The table below contains 6 point defects in crystals that contain magnesium. For each of them it gives the maximum atomic spin moment and gap between filled and empty levels, which were calculated with r2SCAN+rVV10 using VASP. The geometries were not relaxed with the method used for the values here, but with PBE.

| crystal | crystal structure | defect | max. spin moment of an atom (μB) | gap between filled and empty levels (eV) |
|---|---|---|---|---|
| MgSiN2 | Pna2_1 | N vacancy (site 1 of 2), cell of 31 atoms | 0.15 | 1.00 |
| MgSn2PbO6 | R3 | N-doped, cell of 30 atoms | 0.30 | 0.50 |
| MgSnN2 | P3m1 | Mg vacancy, −2% biaxial strain in the (0001) plane, cell of 35 atoms | 0.43 | 0.00 |
| MgZnCdO3 | Imm2 | Cu-doped, cell of 30 atoms | 0.65 | 0.66 |
| Mg3Se2S | P3m1 | Sb-doped, cell of 24 atoms | 0.30 | 0.00 |
| Ba2MgWO6 | Fm-3m | Ba vacancy, cell of 29 atoms | 0.21 | 0.00 |

The gap between filled and empty levels does not follow the maximum atomic spin moment in any clear way here.